**Crystals that contain silicon compared by minimum direct gap and volume per atom**

Calculations with TM in VASP 6.6.1 give the minimum direct gap and volume per atom of the 11 crystals that contain silicon collected in the table.

```json
[
  {"crystal": "AlSiCN", "structure": "P3m1", "minimum direct gap (eV)": 4.291, "volume per atom (Å³)": 10.341},
  {"crystal": "LuSiO", "structure": "R-3m", "minimum direct gap (eV)": 1.018, "volume per atom (Å³)": 16.072},
  {"crystal": "Hf2SiSnO8", "structure": "Immm", "minimum direct gap (eV)": 2.207, "volume per atom (Å³)": 11.218},
  {"crystal": "GeSiO3", "structure": "cubic perovskite", "minimum direct gap (eV)": 2.401, "volume per atom (Å³)": 9.161},
  {"crystal": "InSiCN", "structure": "P3m1", "minimum direct gap (eV)": 1.584, "volume per atom (Å³)": 12.521},
  {"crystal": "Si3SnO8", "structure": "Cmmm", "minimum direct gap (eV)": 3.564, "volume per atom (Å³)": 8.896},
  {"crystal": "MgSiO3", "structure": "Cmcm", "minimum direct gap (eV)": 5.167, "volume per atom (Å³)": 8.152},
  {"crystal": "Si2Bi2O7", "structure": "Fd-3m", "minimum direct gap (eV)": 3.362, "volume per atom (Å³)": 11.013},
  {"crystal": "SrSiAs2", "structure": "I-42d", "minimum direct gap (eV)": 0.769, "volume per atom (Å³)": 24.618},
  {"crystal": "ScSiO", "structure": "R-3m", "minimum direct gap (eV)": 0.875, "volume per atom (Å³)": 14.555},
  {"crystal": "La2MgSiO6", "structure": "R-3", "minimum direct gap (eV)": 3.994, "volume per atom (Å³)": 11.017}
]
```

Of all the crystals listed, MgSiO3 has the largest minimum direct gap (5.167 eV) and SrSiAs2 the smallest (0.769 eV). On the whole, the volume per atom is smaller where the minimum direct gap is larger, though the tendency is not without exceptions. Compare La2MgSiO6 with GeSiO3. The minimum direct gap of La2MgSiO6 is 3.994 eV, that of GeSiO3 2.401 eV, and yet the volume per atom of La2MgSiO6 (11.017 Å³) is larger than that of GeSiO3 (9.161 Å³). Likewise, AlSiCN and Si3SnO8 do not follow the pattern. The minimum direct gap of AlSiCN is larger than that of Si3SnO8 (4.291 eV and 3.564 eV respectively), whereas its volume per atom is larger (10.341 Å³ against 8.896 Å³).